The numbers below are calculated, not measured: elastic constant C12, elastic constant C44, elastic constant C33 and minimum direct gap for 7 crystals that contain barium, obtained with PBEsol in the unnamed code.

<table>
<tr><th>crystal</th><th>structure</th><th>C12 (GPa)</th><th>C44 (GPa)</th><th>C33 (GPa)</th><th>minimum direct gap (eV)</th></tr>
<tr><td>Ba2ScSbO6</td><td>P4/mmm</td><td>79.92</td><td>87.74</td><td>253.5</td><td>0.805</td></tr>
<tr><td>BaCl2</td><td>P-62m</td><td>32.29</td><td>17.46</td><td>54.5</td><td>4.409</td></tr>
<tr><td>Ba2ZrGeO6</td><td>P4/mmm</td><td>91.29</td><td>106.37</td><td>312.0</td><td>2.058</td></tr>
<tr><td>BaInBO3F2</td><td>P-62c</td><td>83.00</td><td>31.81</td><td>87.9</td><td>4.156</td></tr>
<tr><td>BaTa2Al2Pb3O12</td><td>I4mm</td><td>116.07</td><td>112.04</td><td>283.6</td><td>1.679</td></tr>
<tr><td>BaHgO2</td><td>R-3m</td><td>31.46</td><td>5.44</td><td>140.4</td><td>2.674</td></tr>
<tr><td>BaNa2SiSe4</td><td>I-42m</td><td>17.11</td><td>11.50</td><td>46.5</td><td>2.175</td></tr>
</table>

On the whole, elastic constant C12 and elastic constant C33 rise together here. Where the elastic constant C12 is higher, the elastic constant C33 is usually higher as well. BaCl2 and BaHgO2 go against the trend. The elastic constant C12 is higher for BaCl2 (32.29 GPa versus 31.46 GPa), but the elastic constant C33 of BaCl2 (54.5 GPa) is lower than that of BaHgO2 (140.4 GPa). The highest elastic constant C33 in the table belongs to Ba2ZrGeO6 (312.0 GPa). The lowest belongs to BaNa2SiSe4 (46.5 GPa).